Table of mean nearest-neighbour distance, density, maximum atomic spin moment and formation energy for crystals that contain germanium

For 7 crystals that contain germanium the calculated mean nearest-neighbour distance, density, maximum atomic spin moment and formation energy are given below. The calculations used PBEsol and were run in VASP.

```
crystal              mean nearest-neighbour distance (Å)  density (g/cm³)  max. spin moment of an atom (μB)  formation energy (eV/atom)
CoGe2 (CdI2 type)                                  2.388              8.0                               0.0                      -0.038
MnNiPdGe (F-43m)                                   2.573              9.3                               3.6                      -0.221
MnNiPtGe (F-43m)                                   2.585             11.9                               3.5                      -0.228
Fe6SiGe2 (P-62m)                                   2.358              8.0                               2.3                      -0.233
Mn6Fe3Si2Ge (P-3m1)                                2.387              8.0                               2.1                      -0.262
Ti3V3Si2Ge (P-62m)                                 2.510              5.5                               0.5                      -0.587
LaTiGe (P4/nmm)                                    2.820              6.4                               0.1                      -0.648
```

- On the whole, the density rises with the formation energy: where the formation energy is higher, the density is mostly higher too.
- Compare CoGe2 and MnNiPtGe: formation energy -0.038 eV/atom and -0.228 eV/atom, density 8.0 g/cm³ and 11.9 g/cm³. Here the crystal with the higher formation energy has the lower density, against the trend.
- Of all entries, MnNiPtGe shows the highest density (11.9 g/cm³) and Ti3V3Si2Ge the lowest (5.5 g/cm³).
- Among the 3 crystals that contain manganese, the mean density is 9.7 g/cm³, compared with 7.0 g/cm³ for the remaining ones.